The table lists the density, mean nearest-neighbour distance and formation energy of 11 crystals of space group P6_3/mmc, calculated with PBEsol in GPAW. The mean atomic mass is not a calculated result. It follows from the formula.

```
crystal  density (g/cm³)  mean nearest-neighbour distance (Å)  formation energy (eV/atom)  mean atomic mass (u)
RbBa3               3.21                                4.384                        0.13                 124.4
SrIn3               6.62                                3.229                       −0.37                 108.0
MgIn2Pb             6.90                                3.078                        0.07                 115.3
BaInAs              5.91                                3.035                       −0.61                 109.0
NaLiTe2             4.33                                2.982                       −0.65                  71.3
CaAgAs              5.67                                2.769                       −0.75                  74.3
BaCuP               5.66                                2.698                       −0.77                  77.3
ZrP                 5.61                                2.594                       −1.50                  61.1
TaAs                9.99                                2.530                        0.12                 127.9
MnNi2Sb             8.70                                2.488                       −0.07                  73.5
GaNi2               9.04                                2.366                       −0.36                  62.4
```

In most cases, the mean atomic mass is higher where the formation energy is higher. Compare GaNi2 and BaCuP: formation energy −0.36 eV/atom against −0.77 eV/atom, mean atomic mass 62.4 u against 77.3 u. Despite the higher formation energy, GaNi2 has the lower mean atomic mass. ZrP sits at the bottom in formation energy with −1.50 eV/atom. RbBa3 sits at the top with 0.13 eV/atom.